The rows hold 7 crystals of two elements. Their formation energy and Young's modulus are calculated values, obtained with PBEsol in CP2K 2026.2.

```
crystal            formation energy (eV/atom)  Young's modulus (GPa)
ZnAg (CsCl type)                       -0.065                   79.2
PdS (P4_2/mmc)                         -0.395                   58.5
BaCl2 (fluorite)                       -2.672                   33.9
Si5Sn (P3m1)                            0.126                  113.7
SiGe2 (Cmcm)                            0.031                  121.8
CdO (zinc blende)                      -1.015                   43.6
Al3Cu (P4/mmm)                         -0.100                  128.8
```

At the top for formation energy stands Si5Sn, with 0.126 eV/atom. At the bottom stands BaCl2, with -2.672 eV/atom. Sort the rows by formation energy, and the Young's modulus mostly rises along with it. Si5Sn and Al3Cu go against this. Si5Sn has the higher formation energy (0.126 eV/atom against -0.100 eV/atom) but the lower Young's modulus (113.7 GPa against 128.8 GPa).